## Crystals of space group Pmn2_1 compared by formation energy and net spin moment per atom

We calculated the formation energy and net spin moment per atom of 6 crystals of space group Pmn2_1 with HSE06, using the unnamed code, and collected the results in the table below.

```
crystal     formation energy (eV/atom)  net moment per atom (μB)
VSnO4                          -2.0239                       0.2
TiVO4                          -2.8457                       0.2
NbVO4                          -2.6684                       0.3
FeAg2GeSe4                     -0.3997                       0.5
MnCu2SiS4                      -0.7690                       0.6
GdYSc2O6                       -3.6896                       0.7
```

The net spin moment per atom does not follow the formation energy in any obvious way here. The formation energy is highest for FeAg2GeSe4 (-0.3997 eV/atom) and lowest for GdYSc2O6 (-3.6896 eV/atom).